**Density and volume per atom of crystals that contain scandium**

Here we look at 11 crystals that contain scandium. For each of them the table gives the density and volume per atom, calculated with PBE in Quantum ESPRESSO 7.5.

| crystal | structure | density (g/cm³) | volume per atom (Å³) |
|---|---|---|---|
| ScMn6Ge6 | P6/mmm | 7.3 | 14.2 |
| ScCd3 | P6_3/mmc | 7.3 | 21.8 |
| ScPdSb | half-Heusler | 7.0 | 21.6 |
| Sc2TeO2 | I4/mmm | 5.0 | 16.4 |
| Sc3InO6 | R3 | 4.7 | 12.2 |
| YSc4N5 | Immm | 4.6 | 12.2 |
| YScO3 | P6_3/mmc | 4.4 | 13.7 |
| Sc2AlN3 | P-3m1 | 4.2 | 10.5 |
| MgScGaO4 | R3m | 4.2 | 11.6 |
| ScAl3B2N6 | P3m1 | 3.3 | 9.7 |
| ScAl2N3 | P3m1 | 3.3 | 11.9 |

Crystals with a larger volume per atom tend to have a higher density as well. ScAl2N3 and Sc2AlN3 are one example that goes against this tendency. ScAl2N3 has the larger volume per atom (11.9 Å³ against 10.5 Å³), but its density is lower: 3.3 g/cm³ against 4.2 g/cm³. To obtain the density, divide the mean atomic mass by the volume per atom. If the mass is given in u and the volume in Å³, the result is converted to g/cm³ by multiplying by 1.6605. The mean volume per atom is 11.1 Å³ for the 4 crystals that contain nitrogen, and 15.9 Å³ for those that do not. The volume per atom ranges from 9.7 Å³ for ScAl3B2N6 to 21.8 Å³ for ScCd3.